**Exercise: formation energy and density of states near the Fermi level across crystals that contain nitrogen**

In this exercise we work with 13 crystals that contain nitrogen, whose formation energy and density of states near the Fermi level were computed at the LDA level in SIESTA. Mean atomic masses need no calculation of this kind, since they follow from the formula.

| crystal | structure | formation energy (eV/atom) | DOS within 0.2 eV of the Fermi level (states/eV per atom) | mean atomic mass (u) |
|---|---|---|---|---|
| Zn3Tl2TeN2 | P6/mmm | 0.0608 | 0.10 | 95.06 |
| Ti2Ru2CN | I-4m2 | -0.6132 | 0.68 | 53.98 |
| Ti2W2CN | I-4m2 | -0.7709 | 0.74 | 81.57 |
| ZrMoN | P3m1 | -1.1592 | 0.31 | 67.06 |
| AlMoN2 | P-3m1 | -1.2990 | 0.27 | 37.74 |
| TaNb2CN2 | P-6m2 | -1.3215 | 0.39 | 67.80 |
| Sc3AlN | Pm-3m | -1.4024 | 0.44 | 35.17 |
| Sc3InN | Pm-3m | -1.4863 | 0.44 | 52.74 |
| HfN | wurtzite | -1.8553 | 0.67 | 96.25 |
| ZrHf3CN3 | R3m | -2.0954 | 0.27 | 85.09 |
| Hf2Ti2NbN5 | R3m | -2.2473 | 0.34 | 61.57 |
| Zr4TiN5 | R-3m | -2.3906 | 0.34 | 48.28 |
| TiN | rock salt | -2.4330 | 0.39 | 30.94 |

At the top of the range stands Ti2W2CN, with a density of states near the Fermi level of 0.74 states/eV per atom. At the bottom stands Zn3Tl2TeN2, with 0.10 states/eV per atom. Within this table, mean atomic mass and density of states near the Fermi level show no clear relation.